We report here the density of states near the Fermi level and volume per atom of 6 crystals of space group P3m1, each calculated with r2SCAN in GPAW 26.7.0.

| crystal | DOS within 0.2 eV of the Fermi level (states/eV per atom) | volume per atom (Å³) |
|---|---|---|
| CuAg2Sn | 0.3 | 18.1 |
| MoSiC2 | 0.4 | 11.5 |
| Ge6SnPb | 0.2 | 26.2 |
| Zr3TaAl2C2 | 0.3 | 16.5 |
| NiPt2Rh | 1.1 | 14.2 |
| Si5Ge2Sn | 0.1 | 22.4 |

Among the crystals listed, the largest volume per atom is found for Ge6SnPb, at 26.2 Å³, while MoSiC2 has the smallest, at 11.5 Å³. There is a clear tendency for the volume per atom to be smaller in crystals whose density of states near the Fermi level is higher. One departure from this trend involves Ge6SnPb and Si5Ge2Sn: although the density of states near the Fermi level of Ge6SnPb is higher (0.2 states/eV per atom versus 0.1 states/eV per atom), its volume per atom, 26.2 Å³, is larger than that of Si5Ge2Sn, 22.4 Å³. Of the crystals in the table, 3 contain tin. Their mean volume per atom is 22.2 Å³, whereas that of the others is 14.1 Å³.